## Electron affinity, minimum direct gap and ionisation energy for a set of films that contain cadmium

The 6 films that contain cadmium in the table are listed with their electron affinity, minimum direct gap and ionisation energy. These were obtained from calculations with PBE in SIESTA. The geometries come from an earlier relaxation with LDA.

| crystal | crystal structure | film | electron affinity (eV) | minimum direct gap (eV) | ionisation energy (eV) |
|---|---|---|---|---|---|
| ScInCdO4(11-20) | R3m | 5.1 Å | 3.6 | 1.6 | 5.06 |
| Zn2CdHg2Te5(010) | Cm | 4.4 Å | 2.8 | 2.2 | 5.07 |
| MgCdTe2(11-20) | P3m1 | 6.8 Å | 3.0 | 2.5 | 5.56 |
| CdO(10-10) | wurtzite | 6.2 Å | 5.1 | 0.7 | 5.84 |
| ZnCdSe2(11-20) | P3m1 | 4.1 Å | 3.2 | 2.8 | 6.00 |
| CdSnO3(0001) | R-3 | 9.9 Å | 4.4 | 1.9 | 6.23 |

Crystals with a larger minimum direct gap mostly have a smaller electron affinity. ZnCdSe2(11-20) and Zn2CdHg2Te5(010) run against this tendency. ZnCdSe2(11-20) has the larger minimum direct gap, 2.8 eV against 2.2 eV, but its electron affinity, 3.2 eV, is larger than the 2.8 eV of Zn2CdHg2Te5(010).